Results: minimum direct gap, heat capacity at 300 K and estimated Vickers hardness of crystals that contain antimony

This page collects the minimum direct gap, heat capacity at 300 K and estimated Vickers hardness of 9 crystals that contain antimony, as calculated with PBEsol in Quantum ESPRESSO.

```
crystal	structure	minimum direct gap (eV)	isobaric heat capacity at 300 K (J/(K·mol of atoms))	estimated Vickers hardness (GPa)
Al3InSb4	P-43m	0.918	23.21	4.04
AlSb	wurtzite	0.965	22.82	4.30
Al2SbAs	P-4m2	0.640	22.53	5.07
Al3SbAs2	I-4m2	1.119	22.41	5.32
Al4Sb3P	P-43m	0.875	22.40	4.89
Al2SbP	P-4m2	0.548	21.93	5.43
Al3SbAsP	Cm	0.784	21.92	5.64
Al4SbP3	P-43m	0.461	21.36	6.11
BSb	zinc blende	2.730	18.73	13.06
```

- Al3InSb4 has the highest heat capacity at 300 K in the table, at 23.21 J/(K·mol of atoms), while BSb has the lowest heat capacity at 300 K, at 18.73 J/(K·mol of atoms).
- A higher estimated Vickers hardness tends to go with a lower heat capacity at 300 K, although not in every case.
- Comparing Al2SbAs and Al4Sb3P shows an exception. The estimated Vickers hardness is higher for Al2SbAs (5.07 GPa) than for Al4Sb3P (4.89 GPa). The heat capacity at 300 K, however, is higher for Al2SbAs (22.53 J/(K·mol of atoms)) than for Al4Sb3P (22.40 J/(K·mol of atoms)).